### The ionisation energy and minimum direct gap of films with (100) faces

The table lists the ionisation energy and minimum direct gap of 9 films with (100) faces. The values were calculated with PBEsol in CP2K 2026.2. The crystal structures had been relaxed with r2SCAN before these calculations.

```
crystal         crystal structure    film  ionisation energy (eV)  minimum direct gap (eV)
CaCu2O3(100)                 Pmmn   8.1 Å                     4.3                    0.481
Au4IN(100)                  I-4m2   7.2 Å                     4.5                    1.111
Al4GaSb5(100)                Imm2   8.7 Å                     4.9                    0.707
Hf2N2O(100)                  C2/m   4.4 Å                     4.9                    2.161
GaInAs2(100)               Pmn2_1  12.4 Å                     5.0                    0.834
Cs2PdI6(100)               I4/mmm   4.6 Å                     5.6                    0.916
Sr2ZrTiO6(100)               I4/m   8.4 Å                     6.2                    2.899
GeSnO4(100)                 I-4m2   5.9 Å                     6.2                    1.424
ZrHf3O8(100)                 Cmmm  10.3 Å                     7.1                    2.739
```

The minimum direct gap and the ionisation energy tend to rise together. A larger minimum direct gap usually goes with a higher ionisation energy. Compare Hf2N2O(100) and Cs2PdI6(100). The minimum direct gap is 2.161 eV for Hf2N2O(100) and 0.916 eV for Cs2PdI6(100). The ionisation energy is 4.9 eV for Hf2N2O(100) and 5.6 eV for Cs2PdI6(100). So Hf2N2O(100) has the larger minimum direct gap but the lower ionisation energy.

An additional exception involves Au4IN(100) and GaInAs2(100). Au4IN(100) has a larger minimum direct gap, with 1.111 eV against 0.834 eV for GaInAs2(100). Its ionisation energy of 4.5 eV is nevertheless lower than the 5.0 eV of GaInAs2(100). The ionisation energy ranges from 4.3 eV for CaCu2O3(100) to 7.1 eV for ZrHf3O8(100).